We used VASP with r2SCAN to calculate the mean nearest-neighbour distance, density and net spin moment per atom of 8 crystals of space group Imma. The table shows the values. The mean atomic mass follows directly from the formula and was not calculated.

| crystal | mean atomic mass (u) | mean nearest-neighbour distance (Å) | density (g/cm³) | net moment per atom (μB) |
|---|---|---|---|---|
| NiBiO3 | 63.13 | 2.04 | 9.39 | 0.2 |
| InCuSnO4 | 51.58 | 2.06 | 6.69 | 0.0 |
| SrRuO3 | 47.34 | 2.09 | 6.45 | 0.4 |
| CrFe2O4 | 32.53 | 1.95 | 5.17 | 0.4 |
| Al2CuO4 | 25.93 | 1.84 | 4.59 | 0.1 |
| V2AlO4 | 27.55 | 1.94 | 4.45 | 0.7 |
| TiCrAgS4 | 48.00 | 2.43 | 4.15 | 0.4 |
| Na2CrNiF7 | 26.33 | 1.99 | 3.58 | 0.5 |

Crystals with a higher mean atomic mass mostly have a larger mean nearest-neighbour distance as well. Compare NiBiO3 and SrRuO3. The mean atomic mass is 63.13 u for NiBiO3 and 47.34 u for SrRuO3. The mean nearest-neighbour distance of NiBiO3, 2.04 Å, is nevertheless smaller than that of SrRuO3, 2.09 Å.

The calculations say nothing about whether each of these crystals can be made. Some are known only on paper.